Using PBEsol in Quantum ESPRESSO 7.5, we calculated the density of states near the Fermi level and maximum shift of a host atom of 10 point defects in crystals that contain iron, and the results are collected in the table below.

```
crystal   crystal structure                                                                 defect  DOS within 0.4 eV of the Fermi level (states/eV per atom)  max. shift of a host atom (Å)
AlFe3Co2             P4/mmm                                       C interstitial, cell of 25 atoms                                                      0.849                           0.37
Al2FeB6                C2/m                                     B-on-Al antisite, cell of 27 atoms                                                      0.271                           0.14
Fe3Co2Ni             P4/mmm                                           Ni vacancy, cell of 23 atoms                                                      0.873                           0.09
Mn3Fe5                Im-3m                   Fe vacancy (next to 2 Fe and 6 Mn), cell of 31 atoms                                                      1.374                           0.07
FeCo                   Cmmm                                           Fe vacancy, cell of 31 atoms                                                      0.904                           0.07
Fe7Co                I4/mmm  Co vacancy, −2.4% biaxial strain in the (001) plane, cell of 31 atoms                                                      0.884                           0.07
FePd3            Cu3Au type                                    Fe-on-Pd antisite, cell of 32 atoms                                                      0.929                           0.05
VAlFe2              Heusler                                     V-on-Al antisite, cell of 32 atoms                                                      0.877                           0.04
FeNi                   R-3m                                    Ni-on-Fe antisite, cell of 32 atoms                                                      1.011                           0.01
FeNi2Pd              P4/mmm                                    Ni-on-Fe antisite, cell of 32 atoms                                                      0.926                           0.01
```

Those 3 crystals that contain aluminium come out at 0.18 Å for the mean maximum shift of a host atom, and the remaining crystals at 0.05 Å. The density of states near the Fermi level and the maximum shift of a host atom pull in opposite directions for most of these crystals, a higher density of states near the Fermi level generally coming with a smaller maximum shift of a host atom. One pair that breaks the pattern is the Fe vacancy in Mn3Fe5 and the V-on-Al antisite in VAlFe2. Although the Fe vacancy in Mn3Fe5 has a higher density of states near the Fermi level (1.374 states/eV per atom, compared with 0.877 states/eV per atom for the V-on-Al antisite in VAlFe2), its maximum shift of a host atom is larger (0.07 Å, compared with 0.04 Å).